# Crystals of space group Cmm2 that contain selenium compared by lattice parameter b and minimum direct gap

This table covers 8 crystals of space group Cmm2 that contain selenium. Its columns hold the lattice parameter b and minimum direct gap, which we obtain from PBEsol calculations in GPAW.

<table>
<tr><th>crystal</th><th>b (Å)</th><th>minimum direct gap (eV)</th></tr>
<tr><td>Mg3Zn2Hg3Se8</td><td>8.425</td><td>0.62</td></tr>
<tr><td>Zn2Hg3Pb3Se8</td><td>8.786</td><td>0.80</td></tr>
<tr><td>TaAu3Te2Se2</td><td>8.857</td><td>1.13</td></tr>
<tr><td>Mg3HgSe2S2</td><td>8.276</td><td>1.51</td></tr>
<tr><td>TaCu3Te2Se2</td><td>8.239</td><td>1.61</td></tr>
<tr><td>TaAg3Te2Se2</td><td>9.024</td><td>1.76</td></tr>
<tr><td>Mg3CdSe2S2</td><td>8.250</td><td>2.11</td></tr>
<tr><td>Li3TaTe2Se2</td><td>9.392</td><td>2.31</td></tr>
</table>

- The lattice parameter b ranges from 8.239 Å for TaCu3Te2Se2 to 9.392 Å for Li3TaTe2Se2.
- Knowing the lattice parameter b of a crystal in this table tells us little about its minimum direct gap.
- On average, the lattice parameter b is 8.317 Å for the 3 crystals that contain magnesium and 8.860 Å for the others.
- The series TaCu3Te2Se2 8.239 Å, TaAg3Te2Se2 9.024 Å, TaAu3Te2Se2 8.857 Å changes one element down a group, and the lattice parameter b goes up at some steps and down at others.